**The distance to the site's neighbours and change in volume per atom of point defects in crystals that contain zinc**

Here we have 12 point defects in crystals that contain zinc. For each one the table gives the distance to the site's neighbours and change in volume per atom. These are calculated values, from r2SCAN runs in the unnamed plane-wave code.

```
crystal,crystal structure,defect,mean distance to neighbours (Å),change in volume (%)
ZnGaNO,Pca2_1,"Ti-doped, cell of 32 atoms",1.91,1.472
Zn3N2,Ia-3,"O-doped, cell of 40 atoms",2.21,1.009
ZnSnO3,R-3,25% Ta,2.02,1.151
ZnCd2Hg3Te3S3,Cm,"P-doped, cell of 36 atoms",2.31,-0.415
ZnCdO2,R-3m,7.14% Cl,2.57,6.058
ZnSnP2,I-42d,5% Br,2.83,1.902
Y2ZnNiO6,R-3,"Cd-doped, cell of 40 atoms",2.21,3.737
MgZn2Te2Se,Cm,16.7% Cl,2.82,1.980
MnZn4Se5,R3m,"In-doped, cell of 30 atoms",2.72,2.567
BaZn2O3,Immm,10% In,2.16,3.128
Zn3Hg2S5,R3m,"As-doped, cell of 30 atoms",2.41,0.610
ZnSe,zinc blende,"Fe-doped, cell of 54 atoms",2.45,0.041
```

Look at the change in volume per atom and distance to the site's neighbours columns side by side. No clear trend appears in this set. Start with the extremes. ZnCdO2 with 7.14% Cl has the largest change in volume per atom in the table, at 6.058 %. P-doped ZnCd2Hg3Te3S3 has the smallest, at -0.415 %. Split the table in two. The 5 crystals that contain oxygen have a mean change in volume per atom of 3.109 %. The others have a mean of 1.099 %.